Table of formation energy and bulk modulus for crystals of two elements

This table reports the formation energy and bulk modulus of 6 crystals of two elements, calculated with r2SCAN using the unnamed code. The mean atomic mass is not a calculated result but follows directly from the chemical formula.

```
crystal     structure  formation energy (eV/atom)  bulk modulus (GPa)  mean atomic mass (u)
Li2O2        P6_3/mmc                       −1.53                  81                  11.5
Al4C3            R-3m                       −0.22                 171                  20.6
ZrSi2            Cmcm                       −0.66                 127                  49.1
TiCo        CsCl type                       −0.27                 193                  53.4
Na2Te    antifluorite                       −1.13                  21                  57.9
ScPd        CsCl type                       −0.93                 121                  75.7
```

In most cases, a higher formation energy goes together with a higher bulk modulus. One deviation concerns Al4C3 and TiCo, where the formation energy is higher for Al4C3 (−0.22 eV/atom, compared with −0.27 eV/atom for TiCo) but the bulk modulus of Al4C3 (171 GPa) is lower than that of TiCo (193 GPa). The lowest formation energy is found for Li2O2 (−1.53 eV/atom), the highest formation energy for Al4C3 (−0.22 eV/atom).